The following table contains calculated values of the volume per atom and density for 11 crystals that contain nitrogen. The calculations were carried out in GPAW 26.7.0 with PBEsol. The mean atomic mass in the table is not a result of the calculations but follows from the formula.

| crystal | mean atomic mass (u) | volume per atom (Å³) | density (g/cm³) |
|---|---|---|---|
| Na4PC4N3 (Fmm2) | 18 | 17.7 | 1.7 |
| NaN3 (C2/m) | 16 | 14.2 | 1.9 |
| AlNO4 (I-4) | 17 | 10.9 | 2.7 |
| Al2AsN (Cm) | 36 | 15.5 | 3.8 |
| MoPN3 (Amm2) | 34 | 13.2 | 4.2 |
| Cu3N (ReO3 type) | 51 | 13.6 | 6.3 |
| HfSi2N3 (I4/mmm) | 46 | 10.4 | 7.3 |
| TiNb2N3 (P-3m1) | 46 | 10.1 | 7.6 |
| HfNb2N3 (P-3m1) | 68 | 10.8 | 10.4 |
| Ti4Ta4CN7 (Amm2) | 64 | 10.0 | 10.6 |
| Ta2W4CN5 (Cm) | 98 | 10.3 | 15.8 |

Crystals with a higher density mostly have a smaller volume per atom. An exception is found in Cu3N and AlNO4: Cu3N has the higher density of the two (6.3 g/cm³ against 2.7 g/cm³), yet its volume per atom is larger than that of AlNO4 (13.6 Å³ against 10.9 Å³). Of the two crystals, Cu3N has the larger volume per atom and is nevertheless the denser. The cause is the mean atomic mass, 51 u for Cu3N and 17 u for AlNO4, which enters the density directly as the numerator of mass over volume per atom. Na4PC4N3 is found to have the largest volume per atom in the table (17.7 Å³), while Ti4Ta4CN7 has the smallest (10.0 Å³).